**Computed transverse speed of sound and elastic constant C11, crystals that contain phosphorus**

I ran PBE calculations in VASP for 10 crystals that contain phosphorus and collected their transverse speed of sound and elastic constant C11 in the table below. Mean atomic mass is taken from the formula and is not an output of the runs.

| crystal | structure | mean atomic mass (u) | transverse speed of sound (km/s) | C11 (GPa) |
|---|---|---|---|---|
| Sc2PN | P4/mmm | 33.7 | 4.99 | 240.84 |
| AlInP2 | P3m1 | 50.9 | 3.21 | 122.47 |
| AlIn4As4P | R3m | 81.7 | 2.41 | 96.22 |
| Ga4P3N | P-43m | 48.2 | 3.59 | 143.27 |
| In4SbP3 | P-43m | 84.2 | 2.31 | 74.94 |
| Sr4P2O | I4/mmm | 61.2 | 2.97 | 111.05 |
| MoP | WC type | 63.5 | 4.33 | 341.80 |
| Ca3GeP | Pm-3m | 44.8 | 3.03 | 83.37 |
| CaCd2P2 | P-3m1 | 65.4 | 2.70 | 115.05 |
| In2PN | P-4m2 | 68.7 | 2.56 | 141.79 |

- Of all entries, Sc2PN comes out with the highest transverse speed of sound (4.99 km/s). The lowest transverse speed of sound is that of In4SbP3, at 2.31 km/s.
- On the whole, the mean atomic mass is lower where the transverse speed of sound is higher.
- An exception is MoP: its transverse speed of sound is higher than that of Ca3GeP (4.33 km/s against 3.03 km/s), yet its mean atomic mass is higher (63.5 u against 44.8 u).
- Mean transverse speed of sound: 2.62 km/s for the 4 crystals that contain indium, 3.60 km/s for the others.